For 16 films with (11-20) faces, the density of states near the Fermi level and work function were calculated with PBEsol in Quantum ESPRESSO and are given in the table.

```
crystal            crystal structure                    film  DOS within 0.2 eV of the Fermi level (states/eV per atom)  work function (eV)
Be2GaCo4Ge(11-20)               R-3m                   3.8 Å                                                       1.58                 4.9
Ti3Ta2(11-20)                      –  7 Å, Ta at the surface                                                       1.44                 3.9
Mg2Zr5Hf3(11-20)                   –  8 Å, Mg at the surface                                                       1.15                 3.3
CoCu(11-20)                  WC type                   7.4 Å                                                       1.12                 4.5
AlNi(11-20)                     R-3m                   4.1 Å                                                       0.90                 4.4
ZrHf2CN(11-20)                   R3m                   6.5 Å                                                       0.81                 3.4
Nb4C3(11-20)                     R3m                   6.2 Å                                                       0.76                 3.8
ZrMoN2(11-20)                  P-6m2                   7.5 Å                                                       0.72                 3.8
NbP(11-20)                   WC type                   6.6 Å                                                       0.64                 4.1
NbSbF(11-20)                     R3m                   7.6 Å                                                       0.62                 4.8
HfTiN2(11-20)                  P-6m2                   9.1 Å                                                       0.59                 3.9
SnBi(11-20)                        –  9 Å, Sn at the surface                                                       0.54                 4.3
Mg2ZnNiSn2(11-20)                R3m                   6.5 Å                                                       0.50                 4.2
NiPdSi4(11-20)                  R-3m                   5.9 Å                                                       0.47                 5.0
WMoB4(11-20)                     R3m                   9.0 Å                                                       0.41                 5.0
MgBC(11-20)                    P-6m2                   7.1 Å                                                       0.20                 3.4
```

The 3 crystals that contain zirconium have a mean work function of 3.5 eV. The others have a mean work function of 4.3 eV. Within this table, the work function cannot be read from the density of states near the Fermi level.